Log entry, crystals of space group R3m: band gaps

We ran optB88-vdW calculations in VASP on 7 crystals of space group R3m and collected their band gaps in the table below. The atomic positions and cell shapes used here were obtained earlier with PBEsol. We list the mean atomic mass for reference only, since it comes from the formula and not from the calculations.

| crystal | band gap (eV) | mean atomic mass (u) |
|---|---|---|
| GePb2C | 0.00 | 124.8 |
| AlInP2 | 1.42 | 50.9 |
| InAlN2 | 0.92 | 42.5 |
| GeSnTeSe | 0.26 | 99.5 |
| B2PN | 0.41 | 16.7 |
| Ga5As3P2 | 0.74 | 63.5 |
| Hg2PF | 0.00 | 112.8 |

The mean atomic mass and the band gap mostly move in opposite directions here, with a few crystals out of step. An exception to watch for is AlInP2. Its mean atomic mass of 50.9 u is above the 16.7 u of B2PN, and still its band gap (1.42 eV) is larger than that of B2PN (0.41 eV).